### Poisson's ratio, lattice parameter c, transverse speed of sound and volume per atom for a set of crystals of space group P-4m2 that contain palladium

Here you find 6 crystals of space group P-4m2 that contain palladium with their Poisson's ratio, lattice parameter c, transverse speed of sound and volume per atom, all calculated with SevenNet-l3i5 using SevenNet.

| crystal | Poisson's ratio | c (Å) | transverse speed of sound (km/s) | volume per atom (Å³) |
|---|---|---|---|---|
| MnCoPd3Pt3 | 0.3304 | 7.75 | 2.303 | 14.9 |
| MnCoCu3Pd3 | 0.3619 | 7.75 | 2.159 | 13.5 |
| FeCoNi3Pd3 | 0.3054 | 7.14 | 2.413 | 12.8 |
| VFeNi3Pd3 | 0.3293 | 7.31 | 2.511 | 12.9 |
| MnCoNi3Pd3 | 0.3358 | 7.38 | 2.592 | 13.0 |
| TiFeNi3Pd3 | 0.3492 | 7.41 | 2.536 | 13.2 |

Crystals with a larger volume per atom mostly have a larger lattice parameter c as well.